Band gaps across a set of crystals that contain arsenic

What follows is a table of 9 crystals that contain arsenic together with their band gaps. The values are not measured but calculated, using B3PW91 as implemented in VASP 6.6.1. The geometries on which these values rest were obtained earlier by relaxation with r2SCAN. The mean atomic mass is listed alongside the calculated values, although it follows simply from the composition given by the formula.

```
crystal     structure  mean atomic mass (u)  band gap (eV)
BAs              R-3m                    43          1.356
Ga4SbAs3       P6_3mc                    78          1.203
In2AsP          I-42d                    84          1.097
In3As2N        Cmc2_1                    85          0.589
AlIn4As5        I-4m2                    86          0.965
In2CuAsSe2      I-4m2                    88          0.594
GaIn5As6         P3m1                    91          0.618
InAs         wurtzite                    95          0.571
In2CuAsTe2      I-4m2                   104          0.766
```

The band gap broadly moves against the mean atomic mass, so that crystals whose mean atomic mass is higher tend to have a band gap that is smaller. Compare In2CuAsTe2 and In3As2N. Although the mean atomic mass of In2CuAsTe2 is higher (104 u against 85 u), its band gap (0.766 eV) is larger than the 0.589 eV of In3As2N. Among these crystals the band gap is largest for BAs, at 1.356 eV, and smallest for InAs, at 0.571 eV.